Calculations with SevenNet-l3i5+D3(BJ) in SevenNet yield the elastic constant C13, bulk modulus and elastic constant C11 of the 12 crystals of four elements in the table.

| crystal | structure | C13 (GPa) | bulk modulus (GPa) | C11 (GPa) |
|---|---|---|---|---|
| CeCuGeH | P-3m1 | 81.06 | 107.69 | 192 |
| Li2MgSb2O7 | I4/mmm | 58.02 | 110.56 | 321 |
| Sr2HfTiO6 | P4mm | 84.69 | 149.31 | 287 |
| Mg2HfTiO6 | R3 | 85.79 | 157.21 | 296 |
| Ga3In2As4N | R3m | 39.01 | 59.25 | 88 |
| Mg2SiCO6 | R32 | 24.38 | 71.82 | 175 |
| GaInB2N4 | P-42m | 158.15 | 210.85 | 296 |
| ScBe2N2Cl | P-6m2 | 76.68 | 174.67 | 287 |
| AlGaIn2S6 | R3 | 50.31 | 83.39 | 138 |
| K4TaSbO6 | P3 | 5.99 | 42.82 | 84 |
| Cd3HgTe2Se2 | P3m1 | 30.10 | 41.66 | 54 |
| GaInCu2O4 | P-3m1 | 112.47 | 148.17 | 188 |

Of the crystals listed, GaInB2N4 has the highest bulk modulus, at 210.85 GPa, and Cd3HgTe2Se2 the lowest bulk modulus, at 41.66 GPa. Where the elastic constant C13 is higher, the bulk modulus is mostly higher too. A counterexample is GaInCu2O4, whose elastic constant C13 of 112.47 GPa is higher than the 76.68 GPa of ScBe2N2Cl, while its bulk modulus, 148.17 GPa, is lower than the 174.67 GPa found for ScBe2N2Cl.